This exercise uses 10 films with (010) faces. Their surface energy and mean nearest-neighbour distance come from calculations with SevenNet-l3i5+D3(BJ) in SevenNet.

```
crystal        crystal structure    film  surface energy (J/m²)  mean nearest-neighbour distance (Å)
SiGeN2O(010)                  Cm   4.5 Å                    2.3                                1.690
SiGeO4(010)               Pmn2_1  17.3 Å                    1.1                                1.810
ScAl3N4(010)                  Cm   6.5 Å                    2.1                                1.857
CdPdO3(010)                   Cc  14.2 Å                    0.6                                1.997
ZrO2(010)                 Pca2_1  15.2 Å                    2.0                                2.094
YF3(010)                    Pnma  10.4 Å                    0.7                                2.277
Zn2SeS(010)               Pmc2_1  20.2 Å                    0.6                                2.355
AlInAsP(010)                  Cc   8.2 Å                    0.9                                2.425
Mg4TeSe3(010)                 Cm   4.3 Å                    0.5                                2.527
ZnCd3Te4(010)                 Cm  11.3 Å                    0.3                                2.726
```

Of all the crystals, SiGeN2O(010) has the highest surface energy. It is 2.3 J/m². At the other end stands ZnCd3Te4(010), with 0.3 J/m². Crystals with a higher surface energy mostly have a smaller mean nearest-neighbour distance. AlInAsP(010) has a higher surface energy than CdPdO3(010) (0.9 J/m² against 0.6 J/m²). Yet its mean nearest-neighbour distance is larger: 2.425 Å against 1.997 Å. Split the table in two. The 4 crystals that contain oxygen have a mean surface energy of 1.5 J/m². The rest have 0.8 J/m².